Minimum direct gaps computed for crystals that contain silicon

For 10 crystals that contain silicon we calculated the minimum direct gaps with WC, using GPAW 26.7.0, and the results are collected in the table below. All structures were relaxed with r2SCAN before these calculations. The mean atomic mass is not a result of the calculations but follows directly from the formula.

\begin{tabular}{lrrr}
\hline
crystal & structure & mean atomic mass (u) & minimum direct gap (eV) \\
\hline
Mg4Si3GeN8 & P1 & 23 & 4.07 \\
Si3GeO8 & Pmmm & 24 & 4.06 \\
Si4GeC5 & Cm & 25 & 1.94 \\
ZrSi2GeO8 & Imm2 & 29 & 2.68 \\
Si2GeSnO8 & P3 & 31 & 3.54 \\
SnSiO4 & R-3m & 35 & 2.82 \\
Si5Sn & I-4m2 & 43 & 0.23 \\
Si2PbN4 & P2\_1/m & 46 & 1.00 \\
Si5GeSn2 & Cmm2 & 56 & 0.16 \\
SiPb2Se4 & P2\_1/c & 108 & 1.77 \\
\hline
\end{tabular}

Across the table, the minimum direct gap ranges from 0.16 eV for Si5GeSn2 to 4.07 eV for Mg4Si3GeN8. The mean atomic mass tends to run against the minimum direct gap, being lower for most crystals whose minimum direct gap is larger. Si2GeSnO8 and Si4GeC5 go against this tendency: with a minimum direct gap of 3.54 eV, Si2GeSnO8 exceeds Si4GeC5 (1.94 eV) in this respect, yet its mean atomic mass, 31 u, is higher than that of Si4GeC5, 25 u. SiPb2Se4 likewise breaks the pattern when set beside Si5Sn. With 1.77 eV, its minimum direct gap is larger than the 0.23 eV of Si5Sn, but its mean atomic mass (108 u) is higher than that of Si5Sn (43 u). Taken as a group, the 4 crystals that contain oxygen average 3.27 eV in minimum direct gap, against 1.53 eV for all other entries.

Calculations of this kind leave open whether every crystal here can be made, and some of them exist only on paper.